For 9 crystals that contain oxygen I have put together the band gaps below. None of these numbers are measured. They come from PBE+U calculations run in VASP 6.6.1. The structures were not relaxed with the same method. That step had been done with PBEsol beforehand. The mean atomic mass column did not need any calculation, since it comes straight from the chemical formula.

| crystal | band gap (eV) | mean atomic mass (u) |
|---|---|---|
| BaGe2PbO6 (P4/mmm) | 0.00 | 58.6 |
| Fe2SeO (R-3m) | 0.00 | 51.7 |
| CuO (rock salt) | 0.00 | 39.8 |
| Sn3PbO8 (Cmmm) | 0.23 | 57.6 |
| BaTi3O6 (P4/mmm) | 0.70 | 37.7 |
| ZnSnO3 (C2/m) | 1.04 | 46.4 |
| HfGe3O8 (Cm) | 2.08 | 43.7 |
| ZrSi3O8 (Cmmm) | 2.97 | 25.3 |
| Mg2ZnO3 (P-3m1) | 3.57 | 27.0 |

- As a rough guide, the crystals whose mean atomic mass is higher are mostly the ones whose band gap is smaller.
- Compare Sn3PbO8 with CuO: the mean atomic mass is 57.6 u for Sn3PbO8 and 39.8 u for CuO, so Sn3PbO8 has the higher mean atomic mass. Even so, its band gap of 0.23 eV is larger than the 0.00 eV of CuO.
- Another pair that does not fit is HfGe3O8 and BaTi3O6. Although HfGe3O8 has the higher mean atomic mass, at 43.7 u versus 37.7 u, its band gap is larger: 2.08 eV against 0.70 eV for BaTi3O6.